Electron affinity, band gap and ionisation energy in a set of single layers

Calculations with WC, run in SIESTA, provide the electron affinity, band gap and ionisation energy of the 11 single layers listed below.

```
crystal,electron affinity (eV),band gap (eV),ionisation energy (eV)
BiCl3,4.525,3.32,7.8
TiSn3S8,6.113,0.36,6.5
ZrHf2S6,5.321,1.06,6.4
TiSn2S6,5.843,0.48,6.3
In2Se3,5.753,0.48,6.2
Zr2TiS6,5.560,0.53,6.1
ZrHfSe2S2,5.338,0.41,5.7
Sb2Se3,4.923,0.60,5.5
BP,4.293,0.92,5.2
BAs,4.130,0.88,5.0
PbO,1.712,2.55,4.3
```

As a rule, those crystals whose band gap is larger have an electron affinity that is smaller. Not every pair follows the trend. BiCl3, whose band gap is larger than that of BAs (3.32 eV versus 0.88 eV), has an electron affinity of 4.525 eV, which is larger than the 4.130 eV found for BAs. The band gap ranges from 0.36 eV for TiSn3S8 to 3.32 eV for BiCl3. Those 5 crystals in the table that contain sulfur average 0.57 eV in band gap, while the others average 1.46 eV.